This table gives calculated values of the Fermi velocity, longitudinal speed of sound, density of states near the Fermi level and elastic constant C44 for 10 crystals that contain hafnium. All calculations were carried out with PBEsol in VASP 6.6.1.

```
crystal                mean Fermi velocity (×10⁵ m/s)  longitudinal speed of sound (km/s)  DOS within 0.2 eV of the Fermi level (states/eV per atom)  C44 (GPa)
HfNbC2 (P4/mmm)                                  7.10                                 7.3                                                      0.297        181
HfCrC2 (P4/mmm)                                  3.13                                 6.8                                                      0.567        154
HfVN2 (P4/mmm)                                   4.30                                 6.9                                                      0.722        127
HfNbC2 (P-3m1)                                   5.29                                 6.8                                                      0.333        116
HfAl (P4/mmm)                                    5.21                                 4.7                                                      0.722        106
HfTiAg (I4mm)                                    4.03                                 4.4                                                      0.504         77
Hf2NiRu (P4/mmm)                                 4.10                                 4.5                                                      0.694         64
HfB (rock salt)                                  6.88                                 5.2                                                      0.538         56
YZrHf2 (P-6m2)                                   2.67                                 4.0                                                      0.916         43
HfCoSi (half-Heusler)                            1.71                                 5.0                                                      1.451         38
```

As the elastic constant C44 becomes higher, the longitudinal speed of sound mostly becomes higher too, with some exceptions. The trend does not hold everywhere. Compare HfTiAg and HfCoSi, with an elastic constant C44 of 77 GPa and 38 GPa respectively. Although HfTiAg has the higher elastic constant C44, its longitudinal speed of sound of 4.4 km/s is lower than the 5.0 km/s found for HfCoSi. Another pair that breaks the pattern is HfAl and HfB. Although HfAl has the higher elastic constant C44, at 106 GPa compared with 56 GPa, its longitudinal speed of sound of 4.7 km/s is lower than that of HfB, which is 5.2 km/s. The longitudinal speed of sound ranges from 4.0 km/s for YZrHf2 to 7.3 km/s for HfNbC2 (P4/mmm).